# Crystals that contain aluminium: calculated density and band gap

This memo covers 11 crystals that contain aluminium. Their density and band gap come from r2SCAN calculations run in VASP and are given in the table that follows.

| crystal | structure | density (g/cm³) | band gap (eV) |
|---|---|---|---|
| Al2GaIn3Sb6 | P-4m2 | 5.2 | 0.6 |
| AlNiCu | I4mm | 7.0 | 0.0 |
| AlGaAsN | Pm | 4.4 | 0.0 |
| Al2CuAg | P-6m2 | 6.3 | 0.0 |
| Sr4Al3GaGe4 | P-6m2 | 4.3 | 0.0 |
| TaAlCo6 | P-6m2 | 10.0 | 0.0 |
| Sc3Al3Ga3In2BN12 | P3 | 4.8 | 2.1 |
| AlRu | R-3m | 7.7 | 0.0 |
| YAl3 | Cu3Au type | 3.7 | 0.0 |
| Li4AlGaRh2 | P-4m2 | 5.2 | 0.0 |
| AlCuIr | half-Heusler | 10.4 | 0.0 |

Knowing the band gap of a crystal in this set does not tell you much about its density.